## Elastic constant C12, volume per atom and elastic constant C13 for crystals of space group P3m1: calculated values

The table below lists elastic constant C12, volume per atom and elastic constant C13 for 17 crystals of space group P3m1, all calculated with SevenNet-l3i5+D3(BJ) in SevenNet.

```
crystal      C12 (GPa)  volume per atom (Å³)  C13 (GPa)
Si5PbC6         142.63                 11.41     110.68
GaInN2          111.69                 13.59      85.56
AlIn3N4         111.58                 14.39      89.55
LaAgSeO          70.97                 23.11      35.32
MgHgS2           49.13                 24.10      39.09
GeSeS            42.72                 20.25      15.93
AlIn3As4         42.45                 27.07      38.55
Be3Cd3Se5S       40.81                 21.75      43.12
ZnCd3Te2Se2      40.58                 30.07      32.83
AlIn3P4          40.41                 24.20      37.65
GaInP2           39.10                 22.78      37.51
Cd3HgTe2Se2      38.77                 31.83      30.10
TiSnSe4          37.41                 23.58      15.70
MgZn2Cd3Te6      35.54                 32.34      27.87
In4Se3S          32.52                 28.98      13.59
GaInSb2          31.47                 31.68      28.01
Pb2I3Br          10.67                 40.38       8.40
```

At one end of the volume per atom range we find Pb2I3Br with 40.38 Å³, and at the other end Si5PbC6 with 11.41 Å³. On the whole, a crystal with a larger volume per atom usually has a lower elastic constant C12.

The tendency does not hold for AlIn3As4 compared with GaInP2. Although the volume per atom of AlIn3As4 is larger, at 27.07 Å³ against 22.78 Å³, its elastic constant C12 of 42.45 GPa is higher than the 39.10 GPa of GaInP2. A further counterexample: ZnCd3Te2Se2 has a larger volume per atom than TiSnSe4, 30.07 Å³ compared with 23.58 Å³, and still its elastic constant C12 (40.58 GPa) is higher than that of TiSnSe4 (37.41 GPa). Here the volume per atom increases step by step as one element moves down its group: AlIn3N4 14.39 Å³, AlIn3P4 24.20 Å³, AlIn3As4 27.07 Å³. Averaged over the 3 crystals that contain tellurium, the volume per atom is 31.41 Å³, compared with 23.38 Å³ for the rest.